### Calculated minimum direct gap, electron affinity and ionisation energy for a set of films that contain selenium

The minimum direct gap, electron affinity and ionisation energy shown below for 6 films that contain selenium were calculated with rVV10, with every run done in VASP. The atomic positions and cell shapes had already been relaxed with PBEsol, not with the method used for these calculations.

```
crystal	crystal structure	film	minimum direct gap (eV)	electron affinity (eV)	ionisation energy (eV)
Sn4PbSe5(110)	I4/mmm	6.0 Å	0.599	3.4	4.020
InCuSe2(110)	I-42d	8.2 Å	0.601	4.5	5.119
GaAuTeSe(11-20)	R3m	8.6 Å	0.805	4.4	5.189
GaCuSe2(110)	I-42d	7.9 Å	1.010	4.2	5.222
Ta3P3Se2O13(100)	–	10 Å, Se at the surface	0.801	4.8	5.576
MgZnSe2(10-10)	P6_3mc	10.6 Å	1.342	4.8	6.098
```

Where the electron affinity is larger, the ionisation energy is usually higher too. The trend has exceptions. InCuSe2(110) has a larger electron affinity than GaCuSe2(110) (4.5 eV against 4.2 eV), yet its ionisation energy, 5.119 eV, is lower than that of GaCuSe2(110), 5.222 eV.